Crystals of four elements and their calculated bulk modulus, density, longitudinal speed of sound and volume per atom

The table lists the bulk modulus, density, longitudinal speed of sound and volume per atom of 9 crystals of four elements, as calculated with SevenNet-0 in SevenNet 0.13.0.

\begin{tabular}{lrrrr}
\hline
crystal & bulk modulus (GPa) & density (g/cm³) & longitudinal speed of sound (km/s) & volume per atom (Å³) \\
\hline
TiNbMoN3 (P3m1) & 213.9 & 7.5 & 6.1 & 10.297 \\
HfTa2W4N7 (C2/m) & 295.4 & 15.3 & 5.1 & 10.655 \\
Sr2TiNbO6 (Fm-3m) & 161.1 & 5.3 & 7.1 & 12.972 \\
CuSi2SnO6 (C2/c) & 71.5 & 4.2 & 5.3 & 13.241 \\
Fe2Co3Cu2Pt7 (P4mm) & 190.8 & 15.4 & 4.2 & 13.687 \\
Na2ZnGeO4 (C222\_1) & 64.2 & 3.6 & 5.1 & 14.117 \\
In6IrSn2O8 (Fm-3m) & 96.1 & 7.3 & 4.1 & 16.678 \\
TaNbAg2O6 (C2) & 56.9 & 5.8 & 3.7 & 16.772 \\
ZrHfW2Mo2 (Imm2) & 205.1 & 12.4 & 4.6 & 18.501 \\
\hline
\end{tabular}

Of all entries, the longitudinal speed of sound is highest for Sr2TiNbO6 (7.1 km/s) and lowest for TaNbAg2O6 (3.7 km/s). The longitudinal speed of sound is mostly lower where the volume per atom is larger. Against this trend, the longitudinal speed of sound of ZrHfW2Mo2 (4.6 km/s) is higher than that of In6IrSn2O8 (4.1 km/s), even though the volume per atom of ZrHfW2Mo2 (18.501 Å³) is larger than that of In6IrSn2O8 (16.678 Å³).